For 14 sheets that contain tellurium, the band gap and in-plane Young's modulus were calculated with r2SCAN, using the unnamed plane-wave code. The values are collected below.

| crystal | band gap (eV) | in-plane Young's modulus (N/m) |
|---|---|---|
| GaIn3Te4 | 1.7 | 48.15 |
| HfTiTe4 | 0.0 | 47.52 |
| MnPTe3 | 0.0 | 44.62 |
| Ga2TeSe | 1.7 | 68.46 |
| InTe | 1.9 | 45.11 |
| InBiTe3 | 0.0 | 56.96 |
| W3Te5Se | 1.2 | 95.44 |
| GaInTe3 | 0.5 | 59.08 |
| AlGaTe2 | 2.1 | 62.95 |
| Ti2WTe3Se3 | 0.0 | 64.69 |
| In6TeSe3S2 | 2.0 | 53.06 |
| GaTe | 1.8 | 63.45 |
| Ga3In3Te3Se2S | 0.7 | 53.84 |
| Ga3InTe4 | 1.7 | 56.94 |

The in-plane Young's moduli do not follow the band gaps in any clear way in these data. Taking only the 5 crystals that contain selenium, the mean in-plane Young's modulus comes to 67.10 N/m, against 53.86 N/m for the remaining ones.